Lattice parameter a and formation energy of crystals of space group P3m1 that contain selenium

The values in this table were calculated, not taken from elsewhere: lattice parameter a and formation energy for 9 crystals of space group P3m1 that contain selenium, from WC runs in Quantum ESPRESSO. I took the mean atomic mass directly from the formula, as it did not come out of the calculations.

| crystal | mean atomic mass (u) | a (Å) | formation energy (eV/atom) |
|---|---|---|---|
| HgPbSe2 | 141 | 4.3484 | -0.2087 |
| HgCdSe2 | 118 | 4.3319 | -0.3614 |
| Cd2TeSe | 108 | 4.4539 | -0.4362 |
| Cd6TeSe3S2 | 92 | 4.2761 | -0.5209 |
| Zn6TeSe3S2 | 68 | 3.9720 | -0.6308 |
| MgHgSe2 | 96 | 4.2945 | -0.6917 |
| MgPbSeS | 86 | 4.2769 | -0.7650 |
| MgCdSeS | 62 | 4.1715 | -0.9391 |
| MgZnSeS | 50 | 3.9694 | -0.9739 |

Cd2TeSe had the largest lattice parameter a in the table (4.4539 Å), and MgZnSeS had the smallest lattice parameter a (3.9694 Å). Crystals with a larger lattice parameter a mostly had a higher mean atomic mass as well. This did not hold for Cd2TeSe compared with HgPbSe2. With a larger lattice parameter a of 4.4539 Å against 4.3484 Å, Cd2TeSe still had a lower mean atomic mass, 108 u against 141 u. Taking only the 5 crystals that contain sulfur, I got a mean lattice parameter a of 4.1332 Å. The others gave a mean of 4.3572 Å.